Here we turn to 9 crystals that contain oxygen, whose Debye temperature, formation energy and bulk modulus were calculated with MACE-MPA-0. All calculations were made in MACE, and the table below sets out the results.

| crystal | structure | elastic Debye temperature (K) | formation energy (eV/atom) | bulk modulus (GPa) |
|---|---|---|---|---|
| TiO2 | I4_1/amd | 568 | -3.21 | 175.9 |
| HfTi2Pb3O9 | Pmm2 | 224 | -2.55 | 70.2 |
| TaInO4 | P2/c | 411 | -2.52 | 164.0 |
| Si2GeSnO8 | P1 | 356 | -2.30 | 36.9 |
| Ba2Hf2S5O | I4/mmm | 310 | -2.08 | 76.2 |
| MgZnSnO4 | Pmc2_1 | 432 | -2.01 | 135.3 |
| SiSn6O8 | F-43m | 184 | -1.74 | 25.2 |
| ScAl2CNO | R-3m | 860 | -1.70 | 184.4 |
| Zr2Hf3SnO2 | C2 | 299 | -1.41 | 140.9 |

A higher bulk modulus mostly goes together with a higher Debye temperature in this table, although some crystals depart from this. Zr2Hf3SnO2 is an exception: its bulk modulus is higher than that of Si2GeSnO8 (140.9 GPa against 36.9 GPa), yet its Debye temperature is lower, 299 K against 356 K. It is useful to split the table. The 3 crystals that contain hafnium average 278 K in Debye temperature, while the others average 468 K.